# Calculated lattice parameter a and maximum zone-centre phonon frequency without LO shift of crystals of space group R32

The lattice parameter a and maximum zone-centre phonon frequency without LO shift reported here for 8 crystals of space group R32 are calculated values. I obtained them with GFN1-xTB, as implemented in tblite, and list them in the table.

```
crystal   a (Å)  max. phonon at Γ, no LO shift (cm⁻¹)
B5SbN6   4.6729                                1525.6
B6PN5    4.5683                                1375.1
TaRu11   4.7328                                 212.1
NbRu11   4.7561                                 223.6
Ru11W    4.7582                                 206.6
Ru11Mo   4.7799                                 193.4
B6AsN5   4.6157                                1385.5
B3PN2    4.4217                                1145.7
```

The lattice parameter a ranges from 4.4217 Å for B3PN2 to 4.7799 Å for Ru11Mo. The lattice parameter a and the maximum zone-centre phonon frequency without LO shift broadly run against each other in this table. A larger lattice parameter a usually comes with a lower maximum zone-centre phonon frequency without LO shift. I find a departure from this tendency in B5SbN6 and B3PN2. The lattice parameter a is 4.6729 Å for B5SbN6 and 4.4217 Å for B3PN2, so it is larger for B5SbN6, yet the maximum zone-centre phonon frequency without LO shift of B5SbN6, 1525.6 cm⁻¹, is higher than the 1145.7 cm⁻¹ of B3PN2. Splitting the table, the 4 crystals that contain boron average 4.5697 Å in lattice parameter a, while the others average 4.7568 Å.